Crystals of space group P6_3/mmc: densities

We calculated the densities of 21 crystals of space group P6_3/mmc with PET-OMat-S, using UPET. The table collects the results. The mean atomic mass is read off the formula. It is not an output of the calculations.

| crystal | density (g/cm³) | mean atomic mass (u) |
|---|---|---|
| GaOs3 | 18.3 | 160.1 |
| PdSb | 7.5 | 114.1 |
| MnZn3 | 7.4 | 62.8 |
| SrAuAs | 7.8 | 119.8 |
| LuIn3C3 | 8.1 | 79.4 |
| BaReO3 | 8.0 | 74.3 |
| RbMgF3 | 3.8 | 33.4 |
| Na2LiSn | 2.6 | 42.9 |
| Na3As | 2.3 | 36.0 |
| Ce3Al | 7.2 | 111.8 |
| MnAgO2 | 6.2 | 48.7 |
| PdPt2 | 17.4 | 165.5 |
| MgGaAu2 | 10.9 | 122.0 |
| Pt2Si3 | 9.7 | 94.9 |
| ZrMn2 | 7.8 | 67.0 |
| Nb2GeC | 7.7 | 67.6 |
| Zr2InC | 6.9 | 77.3 |
| Ba3SrNb2O9 | 5.3 | 55.3 |
| NaCuAs | 4.3 | 53.8 |
| V2PC | 5.4 | 36.2 |
| CrNiGe | 7.9 | 61.1 |

Crystals with a higher mean atomic mass mostly have a higher density too. Ce3Al and CrNiGe go against this. Ce3Al has the higher mean atomic mass, 111.8 u to 61.1 u, while its density of 7.2 g/cm³ is lower than the 7.9 g/cm³ of CrNiGe.

Why is Ce3Al less dense than CrNiGe when its atoms are heavier? Density is mean atomic mass divided by volume per atom, and the volume per atom of Ce3Al is 25.88 Å³, against 12.77 Å³ for CrNiGe. That larger volume decides it. A further exception is PdSb compared with BaReO3. By mean atomic mass, PdSb comes out ahead with 114.1 u against 74.3 u. Its density is nonetheless lower, 7.5 g/cm³ against 8.0 g/cm³. Volume per atom: 25.17 Å³ for PdSb, 15.43 Å³ for BaReO3. Density is mean atomic mass over this volume, so although the atoms of PdSb are heavier, the larger volume makes it the less dense of the two. The density ranges from 2.3 g/cm³ for Na3As up to 18.3 g/cm³ for GaOs3.